Point defects in crystals that contain rubidium: maximum gap near the Fermi level, distance to the site's neighbours and substitution energy

For 6 point defects in crystals that contain rubidium the maximum gap near the Fermi level, distance to the site's neighbours and substitution energy were computed with PBEsol, using GPAW, and the results are listed below.

| crystal | crystal structure | defect | max. gap near the Fermi level (eV) | mean distance to neighbours (Å) | substitution energy (eV) |
|---|---|---|---|---|---|
| RbVF3 | cubic perovskite | Sn-doped, cell of 40 atoms | 1.05 | 2.241 | 1.7 |
| RbKTiCl6 | F-43m | Sb-doped, cell of 36 atoms | 1.32 | 2.503 | 4.4 |
| CsRbInAgBr6 | F-43m | Ca-doped, cell of 40 atoms | 0.28 | 2.778 | −4.2 |
| Rb4HCl3 | P4/mmm | F-doped, cell of 32 atoms | 3.13 | 3.007 | −1.1 |
| Rb2IBr | P4/mmm | S-doped, cell of 32 atoms | 3.44 | 3.397 | 2.8 |
| Rb2SnBr6 | Fm-3m | Cs-doped, cell of 36 atoms | 2.02 | 3.792 | −0.2 |

On the whole, the maximum gap near the Fermi level rises along with the distance to the site's neighbours: where the distance to the site's neighbours is larger, the maximum gap near the Fermi level is usually larger too. The trend does not hold everywhere. Ca-doped CsRbInAgBr6 has a larger distance to the site's neighbours than Sn-doped RbVF3 (2.778 Å vs. 2.241 Å), and still its maximum gap near the Fermi level (0.28 eV) is smaller than that of Sn-doped RbVF3 (1.05 eV). The maximum gap near the Fermi level is largest for S-doped Rb2IBr, with 3.44 eV, and smallest for Ca-doped CsRbInAgBr6, with 0.28 eV. Atoms are exchanged with the pure elements in these defect energies, and all defects are neutral.